## Minimum direct gap and maximum zone-centre phonon frequency without LO shift for a set of crystals that contain tin

The table lists the minimum direct gap and maximum zone-centre phonon frequency without LO shift of 14 crystals that contain tin, calculated with PBE+D3 in CP2K. The column of mean atomic masses follows from the formulas and requires no calculation of the crystals.

```json
[
  {"crystal": "SiSn3C4 (P-43m)", "mean atomic mass (u)": 54.0, "minimum direct gap (eV)": 1.89, "max. phonon at Γ, no LO shift (cm⁻¹)": 672},
  {"crystal": "CaGaSnH (P3m1)", "mean atomic mass (u)": 57.4, "minimum direct gap (eV)": 0.80, "max. phonon at Γ, no LO shift (cm⁻¹)": 1269},
  {"crystal": "Sn4SeS7 (P3m1)", "mean atomic mass (u)": 64.9, "minimum direct gap (eV)": 1.24, "max. phonon at Γ, no LO shift (cm⁻¹)": 321},
  {"crystal": "SnPbO2 (P4mm)", "mean atomic mass (u)": 89.5, "minimum direct gap (eV)": 1.87, "max. phonon at Γ, no LO shift (cm⁻¹)": 429},
  {"crystal": "SnO2 (R32)", "mean atomic mass (u)": 50.2, "minimum direct gap (eV)": 2.08, "max. phonon at Γ, no LO shift (cm⁻¹)": 783},
  {"crystal": "SiSnC2 (P6_3mc)", "mean atomic mass (u)": 42.7, "minimum direct gap (eV)": 2.98, "max. phonon at Γ, no LO shift (cm⁻¹)": 878},
  {"crystal": "ZnSnBr6 (R3)", "mean atomic mass (u)": 82.9, "minimum direct gap (eV)": 1.69, "max. phonon at Γ, no LO shift (cm⁻¹)": 215},
  {"crystal": "SnSiO4 (Cmmm)", "mean atomic mass (u)": 35.1, "minimum direct gap (eV)": 1.63, "max. phonon at Γ, no LO shift (cm⁻¹)": 803},
  {"crystal": "SnSeS (P6_3mc)", "mean atomic mass (u)": 76.6, "minimum direct gap (eV)": 0.94, "max. phonon at Γ, no LO shift (cm⁻¹)": 313},
  {"crystal": "SnO (P4/nmm)", "mean atomic mass (u)": 67.4, "minimum direct gap (eV)": 1.99, "max. phonon at Γ, no LO shift (cm⁻¹)": 445},
  {"crystal": "SnSeS (P2/m)", "mean atomic mass (u)": 76.6, "minimum direct gap (eV)": 0.90, "max. phonon at Γ, no LO shift (cm⁻¹)": 298},
  {"crystal": "SnPbBr6 (R3)", "mean atomic mass (u)": 100.7, "minimum direct gap (eV)": 1.45, "max. phonon at Γ, no LO shift (cm⁻¹)": 187},
  {"crystal": "SnPbCl6 (R3)", "mean atomic mass (u)": 67.3, "minimum direct gap (eV)": 2.42, "max. phonon at Γ, no LO shift (cm⁻¹)": 277},
  {"crystal": "SiSn (R-3m)", "mean atomic mass (u)": 73.4, "minimum direct gap (eV)": 0.45, "max. phonon at Γ, no LO shift (cm⁻¹)": 441}
]
```

- CaGaSnH has the highest maximum zone-centre phonon frequency without LO shift of all entries, 1269 cm⁻¹, while SnPbBr6 has the lowest maximum zone-centre phonon frequency without LO shift, 187 cm⁻¹.
- For most pairs of crystals in the table, the one with the higher maximum zone-centre phonon frequency without LO shift has the lower mean atomic mass.
- An exception is SnPbO2: its maximum zone-centre phonon frequency without LO shift is higher than that of SnPbCl6 (429 cm⁻¹ against 277 cm⁻¹), yet its mean atomic mass is higher (89.5 u against 67.3 u).